I calculated the maximum gap near the Fermi level and maximum atomic spin moment of 7 point defects in crystals that contain oxygen with revPBE, using SIESTA 5.4.2, and the values are collected in the table below. Before these calculations I had relaxed the crystal structures with LDA.

```
crystal,crystal structure,defect,max. gap near the Fermi level (eV),max. spin moment of an atom (μB)
Li2MnO3,C2/m,"Pt-doped, cell of 36 atoms",0.879,3.07
Mg2TiGeO6,R3,"Bi-doped, cell of 40 atoms",1.550,0.19
TaSbO5,Pm,"H interstitial, cell of 29 atoms",1.117,0.88
MgSiO3,C2/m,"N-doped, cell of 30 atoms",3.429,0.67
MgTiBi2O6,R3,"Ti-on-Bi antisite (site 2 of 2), cell of 30 atoms",2.092,0.37
Ti2NbVO8,Cm,"Zr-doped, cell of 36 atoms",2.291,1.53
MgZnO2,R-3m,"Ag-doped, cell of 28 atoms",1.803,0.40
```

I get the largest maximum gap near the Fermi level for N-doped MgSiO3 (3.429 eV) and the smallest maximum gap near the Fermi level for Pt-doped Li2MnO3 (0.879 eV). There is no pattern I can make out linking maximum gap near the Fermi level to maximum atomic spin moment for these crystals.